## The densities of states near the Fermi level of crystals of space group C222

We calculated the densities of states near the Fermi level of 8 crystals of space group C222. The calculations used LDA and were run in FLEUR MaX-R8.1. These calculations start from structures relaxed with a different method, PBEsol. The mean atomic mass is not a result of the calculations. It follows from the formula.

| crystal | mean atomic mass (u) | DOS within 0.2 eV of the Fermi level (states/eV per atom) |
|---|---|---|
| Y2FeCo3B4 | 45.37 | 0.424 |
| SiGeSn2 | 84.53 | 0.421 |
| NiAuSn8 | 120.53 | 0.397 |
| AgAuSn8 | 125.45 | 0.463 |
| AuPdSn4Sb4 | 126.53 | 0.472 |
| AuSn8Sb | 126.84 | 0.477 |
| SiGePb2 | 128.78 | 0.486 |
| AuPdBi4Sb4 | 162.63 | 0.538 |

At the top of the range in density of states near the Fermi level is AuPdBi4Sb4, with 0.538 states/eV per atom. At the bottom is NiAuSn8, with 0.397 states/eV per atom. Crystals with a higher mean atomic mass mostly have a higher density of states near the Fermi level as well. An exception to the trend: NiAuSn8 has a higher mean atomic mass than Y2FeCo3B4 (120.53 u against 45.37 u), but a lower density of states near the Fermi level (0.397 states/eV per atom against 0.424 states/eV per atom).

These calculations do not show whether all of these crystals can be made. Some exist only on paper.